### Table of minimum direct gap and mean nearest-neighbour distance for films with (110) faces

Minimum direct gap and mean nearest-neighbour distance of 8 films with (110) faces, from RPBE calculations in SIESTA 5.4.2.

| crystal | crystal structure | film | minimum direct gap (eV) | mean nearest-neighbour distance (Å) |
|---|---|---|---|---|
| TiO2(110) | rutile | 6.6 Å | 2.28 | 1.870 |
| KNaAu2(110) | P4/mmm | 5.3 Å | 0.36 | 3.146 |
| LuN(110) | rock salt | 10.1 Å | 0.81 | 2.257 |
| BSb(110) | zinc blende | 7.4 Å | 1.11 | 2.272 |
| ZrSiO4(110) | I4_1/amd | 7.0 Å | 4.10 | 1.748 |
| Sn4PbTe5(110) | I4/mmm | 12.9 Å | 0.76 | 3.065 |
| AlN(110) | zinc blende | 10.8 Å | 2.64 | 1.874 |
| SiGeO4(110) | I4_1md | 6.5 Å | 2.47 | 1.796 |

- Mean nearest-neighbour distance tends to fall as minimum direct gap rises in this table.
- Against the trend, BSb(110) has a larger minimum direct gap than LuN(110), 1.11 eV against 0.81 eV, while its mean nearest-neighbour distance of 2.272 Å is larger than the 2.257 Å of LuN(110).
- For the 3 crystals that contain oxygen, the mean minimum direct gap is 2.95 eV, compared with 1.14 eV for the rest.
- Of all entries, ZrSiO4(110) has the largest minimum direct gap and KNaAu2(110) the smallest minimum direct gap, with 4.10 eV and 0.36 eV.